This file holds minimum direct gaps for 7 crystals that contain vanadium. The values come from HSE06 calculations run in the unnamed plane-wave code. The structures used here come from an earlier relaxation with PBEsol. The mean atomic mass is given by the formula of each crystal. It is not a result of the calculations.

```
crystal,structure,minimum direct gap (eV),mean atomic mass (u)
Sr2VInS6,Pmm2,1.14,53.34
V2ZnO6,C2,4.20,29.25
TaVO5,I4mm,1.37,44.56
MgV2O6,C2/m,4.29,24.69
Sr3V2O8,R-3m,5.43,37.90
Na3VO4,I-42m,5.76,22.99
Sc3V3N8,P-6,2.00,28.55
```

Among these crystals, the minimum direct gap of Na3VO4 is largest, at 5.76 eV. The minimum direct gap of Sr2VInS6 is smallest, at 1.14 eV. In most cases, the minimum direct gap is smaller where the mean atomic mass is higher. This is a tendency, not a rule. Compare Sr3V2O8 and Sc3V3N8. Sr3V2O8 has the higher mean atomic mass, 37.90 u against 28.55 u. But its minimum direct gap is larger, 5.43 eV against 2.00 eV.